### Change in volume per atom, distance to the site's neighbours, density of states near the Fermi level and substitution energy across point defects in crystals that contain phosphorus

This memo reports change in volume per atom, distance to the site's neighbours, density of states near the Fermi level and substitution energy for 12 point defects in crystals that contain phosphorus. All values come from PBEsol calculations in the unnamed code.

```
crystal,crystal structure,defect,change in volume (%),mean distance to neighbours (Å),DOS within 0.4 eV of the Fermi level (states/eV per atom),substitution energy (eV)
Nb4As3P,Cm,"C-doped, cell of 48 atoms",-1.00,2.3893,0.33,2.815
MgPt5P,P4/mmm,"Sb-doped, cell of 28 atoms",3.11,2.5656,0.43,1.811
FeP,Pnma,"Se-doped, +4.5% biaxial strain in the (001) plane, cell of 32 atoms",0.47,2.3685,0.58,1.156
MoP2,Cmc2_1,"Ru-doped, cell of 36 atoms",-0.32,2.4709,0.19,0.804
HgPt5P,P4/mmm,"Fe-doped, cell of 28 atoms",-0.49,2.8255,0.49,0.515
Ga4In2Sb3P3,Pmm2,"Zn-doped, cell of 24 atoms",-1.13,2.5611,0.11,0.218
Sc7P3,P6_3mc,"Nb-doped, cell of 40 atoms",-0.74,2.5960,0.95,0.180
MoP,WC type,"Lu-doped, cell of 36 atoms",1.73,2.5388,0.42,0.018
HfP,P6_3/mmc,"S-doped, cell of 32 atoms",-0.31,2.5362,0.28,-0.111
Ba3Zn2Au2P4,P-3m1,"Al-doped, cell of 44 atoms",0.15,2.4710,0.25,-0.126
InP,rock salt,"Al-doped, cell of 32 atoms",-1.23,2.5715,0.50,-0.512
Mo3P2C,R32,"O-doped, cell of 24 atoms",0.51,2.3697,0.54,-1.153
```

Across the table, the density of states near the Fermi level and the change in volume per atom vary without a clear connection.